Calculated mean nearest-neighbour distance and surface energy for films with (010) faces

This table contains 13 films with (010) faces with their mean nearest-neighbour distance and surface energy, calculated with SevenNet-0 in SevenNet.

| crystal | crystal structure | film | mean nearest-neighbour distance (Å) | surface energy (J/m²) |
|---|---|---|---|---|
| WMo3(010) | Cmmm | 4.4 Å | 2.50 | 2.476 |
| FeCoB2(010) | Amm2 | 8.6 Å | 1.95 | 2.337 |
| Si2N2O(010) | Cmc2_1 | 5.5 Å | 1.64 | 2.142 |
| HfTiSi2(010) | Pmc2_1 | 15.3 Å | 2.52 | 2.121 |
| CdSiN2(010) | Pna2_1 | 10.0 Å | 1.85 | 1.509 |
| CoCuSiGe(010) | Pmn2_1 | 5.6 Å | 2.36 | 1.242 |
| Na2ZnSnO4(010) | C2/m | 7.9 Å | 2.11 | 1.122 |
| NiPt3Si4(010) | P2_1/m | 8.8 Å | 2.35 | 0.935 |
| ZrHfO4(010) | Pmmn | 3.6 Å | 2.02 | 0.848 |
| Al3Ga3Sb2As4(010) | Cm | 18.8 Å | 2.50 | 0.592 |
| Ag2PdO2(010) | Immm | 6.7 Å | 2.14 | 0.551 |
| Li4TaAlO6(010) | Amm2 | 5.2 Å | 1.86 | 0.482 |
| AuPtSn8(010) | C222 | 17.6 Å | 2.82 | 0.170 |

There is no evident relation between surface energy and mean nearest-neighbour distance among these crystals. With surface energy values of 2.142 J/m² and 2.121 J/m², Si2N2O(010) and HfTiSi2(010) are close in surface energy. Their mean nearest-neighbour distance differs clearly: 1.64 Å against 2.52 Å.